This report covers 9 point defects in crystals that contain silicon. Their distance to the site's neighbours and change in volume per atom were obtained from RPBE calculations carried out with VASP 6.6.1.

| crystal | crystal structure | defect | mean distance to neighbours (Å) | change in volume (%) |
|---|---|---|---|---|
| Si2SnC3 | P3m1 | N-doped, cell of 24 atoms | 2.0664 | -0.967 |
| Si8Ge7C | Amm2 | 14.3% As | 2.4365 | -0.228 |
| Zr3HfSi4S4 | I4mm | 12.5% As | 2.7174 | 0.447 |
| SiGe7 | P-43m | P-doped, cell of 32 atoms | 2.4941 | 0.860 |
| Si3Ge | P3m1 | Mg-doped, cell of 36 atoms | 2.6085 | 1.523 |
| SiGe4 | I-4m2 | Bi-doped, cell of 50 atoms | 2.7255 | 2.053 |
| Si2GeC | P6_3mc | 25% Ga | 2.0798 | 2.923 |
| HfSiO4 | F-43m | Ga-doped, cell of 24 atoms | 1.8397 | 4.450 |
| CoNiSi2Ge2 | R3m | Al-doped, cell of 24 atoms | 2.5849 | 4.886 |

Sorted from the largest change in volume per atom to the smallest change in volume per atom, the list starts with Al-doped CoNiSi2Ge2 at 4.886 % and ends with N-doped Si2SnC3 at -0.967 %. In this table the distance to the site's neighbours and the change in volume per atom show no clear relation to each other. For N-doped Si2SnC3 the distance to the site's neighbours is 2.0664 Å, for Si2GeC with 25% Ga it is 2.0798 Å, almost the same. Their change in volume per atom, on the other hand, is -0.967 % and 2.923 %. Averaged over the 3 crystals that contain carbon, the change in volume per atom is 0.576 %. For the remaining crystals the average is 2.370 %.